Calculated density and volume per atom of crystals with the fcc structure

Using VASP at the LDA level, the density and volume per atom were computed for 9 crystals with the fcc structure, and the table below reports them.

```
crystal  density (g/cm³)  volume per atom (Å³)
Sn                   7.6                  25.9
Se                   6.9                  19.0
Ge                   6.6                  18.1
W                   19.4                  15.8
Re                  21.4                  14.4
Si                   3.3                  14.0
V                    6.5                  13.0
Be                   2.0                   7.5
B                    3.1                   5.7
```

Of the crystals in the table, Sn has the largest volume per atom, at 25.9 Å³, and B the smallest volume per atom, at 5.7 Å³. The two properties tend to move together: where the volume per atom is larger, the density is usually higher too. One exception is Se compared with Re. Although the volume per atom of Se is larger, at 19.0 Å³ against 14.4 Å³, its density of 6.9 g/cm³ is lower than the 21.4 g/cm³ of Re. Density is the ratio of the mean atomic mass to the volume per atom. For masses in u and volumes in Å³, this ratio times 1.6605 is the density in g/cm³.